Calculations with PBEsol, carried out in VASP 6.6.1, yielded the band gap, density and effective hole mass of the 7 crystals that contain lanthanum shown in the table.

| crystal | structure | band gap (eV) | density (g/cm³) | hole mass (mₑ) |
|---|---|---|---|---|
| La2Se2O | P2_1/c | 2.022 | 6.29 | 0.71 |
| LaNbS4 | I4_1/a | 1.211 | 4.15 | 1.00 |
| NaLaZr2O6 | Amm2 | 3.377 | 5.26 | 1.44 |
| LaYBe2O5 | Cc | 4.447 | 5.62 | 1.53 |
| YbLaAl2O6 | P-3m1 | 3.423 | 6.27 | 1.69 |
| LaBiO3 | P-3m1 | 2.388 | 8.45 | 1.85 |
| KLaGeO4 | P4/nmm | 1.639 | 5.51 | 1.91 |

The largest effective hole mass in the table is found for KLaGeO4 (1.91 mₑ), the smallest for La2Se2O (0.71 mₑ). No clear relation between the effective hole mass and the density is apparent in this table.